### Maximum shift of a host atom and defect formation energy, point defects in crystals that contain germanium

Table lists 9 point defects in crystals that contain germanium with maximum shift of a host atom and defect formation energy, calculated with PET-OMAD-S in UPET.

| crystal | crystal structure | defect | max. shift of a host atom (Å) | defect formation energy (eV) |
|---|---|---|---|---|
| Si3Ge2C | Imm2 | C-on-Ge antisite, cell of 30 atoms | 0.378 | 0.8 |
| Si3Ge7C4 | R3m | Ge vacancy (site 3 of 7), cell of 41 atoms | 0.508 | 2.9 |
| LaCu2Ge2 | I4/mmm | H interstitial, cell of 26 atoms | 0.162 | 0.3 |
| SiGe3 | C2/m | Si-on-Ge antisite (next to 2 Ge and 2 Si), cell of 32 atoms | 0.040 | 0.0 |
| Ge | diamond | Ge vacancy, cell of 53 atoms | 0.441 | 1.9 |
| Ni2SiGe | Pmm2 | H interstitial, cell of 33 atoms | 0.303 | 0.1 |
| SiGe2 | I-4m2 | Si vacancy, cell of 29 atoms | 0.494 | 2.4 |
| Si3Ge3Sn2C2 | R3m | Sn-on-Ge antisite (next to 3 Si), cell of 30 atoms | 0.187 | 0.8 |
| Si5Ge5Sn2 | Cm | Si-on-Sn antisite (site 2 of 2), cell of 36 atoms | 0.186 | -0.3 |

Range of maximum shift of a host atom: from 0.040 Å for the Si-on-Ge antisite in SiGe3 to 0.508 Å for the Ge vacancy in Si3Ge7C4. Where the defect formation energy is higher, the maximum shift of a host atom is mostly larger too. Exception: the H interstitial in LaCu2Ge2 has the higher defect formation energy (0.3 eV vs 0.1 eV for the H interstitial in Ni2SiGe), but its maximum shift of a host atom is smaller (0.162 Å vs 0.303 Å).

The defects are neutral. Their energies refer to atoms exchanged with the pure elements.